### Calculated volume per atom, density and lattice parameter c of crystals of space group I-4m2

This table records the volume per atom, density and lattice parameter c calculated for 6 crystals of space group I-4m2. Quantum ESPRESSO 7.5 was used with optB88-vdW throughout.

```
crystal,volume per atom (Å³),density (g/cm³),c (Å)
Al3As2P,22.5,3.22,16.9266
AlIn2P3,24.3,3.98,17.4093
Sc2AgAsSe2,27.9,4.27,17.8306
AlIn2As3,27.2,4.90,18.0595
In3As2P,28.4,5.13,18.2598
In2AgAsSe2,28.9,5.46,18.6138
```

The largest lattice parameter c in the table, 18.6138 Å, was found for In2AgAsSe2. The smallest, 16.9266 Å, was found for Al3As2P. Ranking the crystals by density and by lattice parameter c gave the same sequence in every place. Averaged over the 3 crystals that contain aluminium, the lattice parameter c was 17.4651 Å. For the rest it was 18.2347 Å.